Below are 14 point defects in crystals that contain aluminium. For each, the density of states near the Fermi level, change in volume per atom and distance to the site's neighbours were calculated. The calculations used PBEsol in VASP.

| crystal | crystal structure | defect | DOS within 0.4 eV of the Fermi level (states/eV per atom) | change in volume (%) | mean distance to neighbours (Å) |
|---|---|---|---|---|---|
| Al3Ga3PN5 | P3m1 | S-doped, cell of 36 atoms | 0.136 | 3.890 | 2.33 |
| Al6CoNiCu2 | P3m1 | Au-doped, cell of 30 atoms | 0.237 | 1.521 | 2.65 |
| Cr4AlGaC2 | P-6m2 | Cd-doped, cell of 32 atoms | 0.862 | 1.467 | 2.78 |
| AlGa3PN3 | P3m1 | O-doped, cell of 32 atoms | 0.101 | 1.257 | 2.05 |
| Al2CuIr | Cmme | Cd-doped, +1.2% biaxial strain in the (010) plane, cell of 32 atoms | 0.089 | 1.247 | 2.76 |
| TiAl3NiPt | Amm2 | 25% Mg | 0.520 | 0.655 | 2.75 |
| Al3Ni2Pt | Cmmm | 16.7% Ga | 0.381 | 0.176 | 2.72 |
| ZrHfAl6 | I4mm | 11.1% Sc | 0.268 | 0.123 | 2.88 |
| Ti8Al4CN3 | P-3m1 | 16.7% O | 0.447 | −0.151 | 2.10 |
| Al3InC3 | P-6m2 | Sn-doped, cell of 28 atoms | 0.275 | −0.159 | 2.08 |
| TaNbAl6 | C2/m | Ge-doped, cell of 24 atoms | 0.207 | −0.220 | 2.82 |
| Ti2AlN | P6_3/mmc | Ge-doped, cell of 32 atoms | 0.435 | −0.553 | 2.87 |
| Ti3Ta3Al2C4 | P3m1 | 16.7% V | 0.372 | −1.164 | 2.02 |
| NaAlSi | P4/nmm | 25% Mg | 0.228 | −3.666 | 3.24 |

No clear trend links the change in volume per atom to the density of states near the Fermi level in these crystals. The density of states near the Fermi level ranges from 0.089 states/eV per atom for Cd-doped Al2CuIr to 0.862 states/eV per atom for Cd-doped Cr4AlGaC2.